What this table holds is the maximum atomic spin moment and maximum gap near the Fermi level of 7 point defects in crystals that contain aluminium. None of it is measured: every value comes from r2SCAN calculations run in VASP. Before any of this, the structures had been relaxed with a different method, PBEsol.

```
crystal    crystal structure                                                                             defect  max. spin moment of an atom (μB)  max. gap near the Fermi level (eV)
AlGa2InO6                 R3                                                         Pb-doped, cell of 40 atoms                              0.25                                 1.5
AlAs             zinc blende                                                       As vacancy, cell of 31 atoms                              0.05                                 1.2
Al4Bi2O9                Pbam                                                       Bi vacancy, cell of 29 atoms                              0.48                                 3.4
AlBN2                   P3m1  N vacancy (next to 1 B), −1% biaxial strain in the (0001) plane, cell of 35 atoms                              0.28                                 2.6
AlIn3O6                   R3                                                         Cd-doped, cell of 40 atoms                              0.11                                 2.3
KAlSiO4                 P6_3                                                  Al interstitial, cell of 43 atoms                              0.27                                 2.4
Al2GaInO6                 R3                                                         Cd-doped, cell of 40 atoms                              0.12                                 3.3
```

There is a tendency here: where the maximum atomic spin moment is larger, the maximum gap near the Fermi level is usually larger too. An exception is the Al interstitial in KAlSiO4: its maximum atomic spin moment is larger than that of Cd-doped Al2GaInO6 (0.27 μB against 0.12 μB), yet its maximum gap near the Fermi level is smaller (2.4 eV against 3.3 eV). If you run down the column, the Bi vacancy in Al4Bi2O9 has the largest maximum gap near the Fermi level at 3.4 eV, and the As vacancy in AlAs has the smallest at 1.2 eV.